This table contains 12 crystals that contain aluminium. Their density and volume per atom were computed in VASP 6.6.1 with PBE. The mean atomic mass is included for reference and follows from the formula rather than from the calculations.

| crystal | structure | mean atomic mass (u) | density (g/cm³) | volume per atom (Å³) |
|---|---|---|---|---|
| Al3W | Fm-3m | 66 | 7.10 | 15.5 |
| Al4Pt | P-6m2 | 61 | 5.80 | 17.4 |
| AlAs2 | P-4m2 | 59 | 4.66 | 21.0 |
| Al5Co2Ni3 | P4mm | 43 | 5.98 | 11.9 |
| Al3S4I | Pmm2 | 42 | 2.22 | 31.5 |
| Al2GaP3 | P4mm | 36 | 3.51 | 17.1 |
| Sc2AlP3 | Cmmm | 35 | 2.86 | 20.3 |
| Al7Cu | Fm-3m | 32 | 3.34 | 15.7 |
| YAl2N3 | P4/mmm | 31 | 4.17 | 12.3 |
| Al5P2 | P6mm | 28 | 2.81 | 16.6 |
| Mg2Al | P6_3/mmc | 25 | 2.04 | 20.5 |
| Sc3Al13N16 | Cm | 22 | 3.25 | 11.3 |

The highest density in the table is found for Al3W (7.10 g/cm³), the lowest for Mg2Al (2.04 g/cm³). A tendency is seen for the mean atomic mass to rise with the density: a higher density mostly goes with a higher mean atomic mass. One exception is given by YAl2N3, whose density (4.17 g/cm³) is higher than that of Al3S4I (2.22 g/cm³) while its mean atomic mass (31 u) is lower than that of Al3S4I (42 u). Heavier atoms are found in Al3S4I than in YAl2N3, yet Al3S4I is the less dense. Density equals the mean atomic mass divided by the volume per atom, and the volume per atom of Al3S4I, 31.5 Å³, is sufficiently larger than that of YAl2N3, 12.3 Å³, to explain this. A further exception is found for Sc3Al13N16 and Al5P2: the density of Sc3Al13N16 is higher (3.25 g/cm³ against 2.81 g/cm³), yet its mean atomic mass is lower (22 u against 28 u). The lower density of Al5P2 compared with Sc3Al13N16 is accounted for by its volume per atom of 16.6 Å³, against 11.3 Å³. As density is mean atomic mass over volume per atom, this difference in volume more than offsets the heavier atoms of Al5P2.